**A table of band gaps for crystals of three elements**

We start with 9 crystals of three elements. Their band gaps were calculated with PBEsol0 in PySCF 2.15.1, and the table shows the results. The structures themselves come from an earlier relaxation with r2SCAN, not from the method used for the properties. Do not mistake the mean atomic mass for a computed property, because it comes straight from the formula of each crystal.

| crystal | structure | mean atomic mass (u) | band gap (eV) |
|---|---|---|---|
| CsICl2 | R-3m | 82.7 | 3.978 |
| RbICl2 | R-3m | 70.8 | 3.820 |
| KICl2 | R-3m | 59.2 | 3.803 |
| GeSnO4 | Cmmm | 42.6 | 3.257 |
| CsPbI3 | cubic perovskite | 144.2 | 2.483 |
| AlInAs2 | P3m1 | 72.9 | 1.752 |
| Al3Sb2As | P3m1 | 66.6 | 1.653 |
| Cd2SeS | P4/mmm | 84.0 | 0.000 |
| Sc3TlC | Pm-3m | 70.3 | 0.000 |

For KICl2 3.803 eV, RbICl2 3.820 eV, CsICl2 3.978 eV, where one element is replaced by the next one down the same group, the band gap goes up at each step. In this table the band gap and the mean atomic mass show no clear relation to each other. If we separate out the 3 crystals that contain chlorine, their band gap averages 3.867 eV, against 1.524 eV for the others.